VASP was used to calculate the substitution energy, change in volume per atom and distance to the site's neighbours of 7 point defects in crystals that contain indium with N12, and the results were entered in the table.

| crystal | crystal structure | defect | substitution energy (eV) | change in volume (%) | mean distance to neighbours (Å) |
|---|---|---|---|---|---|
| Ti2InN | P6_3/mmc | Se-doped, cell of 32 atoms | 3.4 | 3.9 | 2.334 |
| Al5InSb3As3 | P3m1 | Si-doped, cell of 48 atoms | 1.1 | −1.0 | 2.398 |
| CuInS2 | P-4m2 | Br-doped, cell of 32 atoms | 1.2 | 3.0 | 2.794 |
| ScInSe2 | R3m | Br-doped, cell of 28 atoms | 0.0 | 1.7 | 2.777 |
| InAgO2 | R-3m | Hg-doped, cell of 28 atoms | 4.3 | 1.5 | 2.342 |
| InAs | zinc blende | Sr-doped, cell of 32 atoms | 0.4 | 2.5 | 2.921 |
| TaInO4 | P2/c | Zn-doped, cell of 24 atoms | 2.6 | −1.0 | 2.131 |

No crystal in the table exceeded Hg-doped InAgO2 in substitution energy, which came to 4.3 eV, and none fell below Br-doped ScInSe2, at 0.0 eV. The table showed a tendency for crystals of higher substitution energy to have a smaller distance to the site's neighbours. Compared with Zn-doped TaInO4, Hg-doped InAgO2 had a higher substitution energy, 4.3 eV against 2.6 eV, but a larger distance to the site's neighbours, 2.342 Å against 2.131 Å, contrary to the tendency.

Defect energies were calculated for neutral defects, with atoms exchanged with the pure elements.